Crystals that contain selenium, calculated volume per atom, bulk modulus and shear modulus

The table below lists the volume per atom, bulk modulus and shear modulus of 11 crystals that contain selenium, all calculated with MACE-MPA-0 in MACE.

```json
[
  {"crystal": "MgZnH4Se2O10", "structure": "P-1", "volume per atom (Å³)": 11.350, "bulk modulus (GPa)": 49, "shear modulus (GPa)": 24.10},
  {"crystal": "BeSeO4", "structure": "I-4", "volume per atom (Å³)": 13.625, "bulk modulus (GPa)": 34, "shear modulus (GPa)": 28.99},
  {"crystal": "Mg5ZnSe6", "structure": "Cmmm", "volume per atom (Å³)": 20.601, "bulk modulus (GPa)": 63, "shear modulus (GPa)": 40.82},
  {"crystal": "Zn4SeS3", "structure": "P-43m", "volume per atom (Å³)": 21.054, "bulk modulus (GPa)": 67, "shear modulus (GPa)": 29.72},
  {"crystal": "Li2Al2Se3S", "structure": "Pm", "volume per atom (Å³)": 22.867, "bulk modulus (GPa)": 34, "shear modulus (GPa)": 16.22},
  {"crystal": "MgCdCu4Si2Se8", "structure": "Pm", "volume per atom (Å³)": 22.919, "bulk modulus (GPa)": 57, "shear modulus (GPa)": 19.97},
  {"crystal": "GaAuSe2", "structure": "P3m1", "volume per atom (Å³)": 26.340, "bulk modulus (GPa)": 46, "shear modulus (GPa)": 7.49},
  {"crystal": "Mg3Cd2Hg5TeSeS8", "structure": "Pm", "volume per atom (Å³)": 27.161, "bulk modulus (GPa)": 45, "shear modulus (GPa)": 14.87},
  {"crystal": "Mg4Zn3HgTe6Se2", "structure": "Cm", "volume per atom (Å³)": 31.292, "bulk modulus (GPa)": 39, "shear modulus (GPa)": 15.53},
  {"crystal": "ScPbSe2I", "structure": "I-4m2", "volume per atom (Å³)": 35.732, "bulk modulus (GPa)": 36, "shear modulus (GPa)": 12.87},
  {"crystal": "Cs2Cd3SeN2", "structure": "P6/mmm", "volume per atom (Å³)": 36.028, "bulk modulus (GPa)": 28, "shear modulus (GPa)": 4.76}
]
```

For volume per atom, the extremes are Cs2Cd3SeN2 at 36.028 Å³ and MgZnH4Se2O10 at 11.350 Å³, the former being the largest and the latter the smallest in the set. Volume per atom and shear modulus broadly run against each other here: a larger volume per atom usually comes with a lower shear modulus.

It does not hold for Mg5ZnSe6 against MgZnH4Se2O10: volume per atom 20.601 Å³ against 11.350 Å³, but shear modulus 40.82 GPa against 24.10 GPa, so the shear modulus of Mg5ZnSe6 is higher. A further case: Mg4Zn3HgTe6Se2 has a larger volume per atom than GaAuSe2 (31.292 Å³ as opposed to 26.340 Å³), and yet the shear modulus of Mg4Zn3HgTe6Se2, 15.53 GPa, is higher than that of GaAuSe2, 7.49 GPa.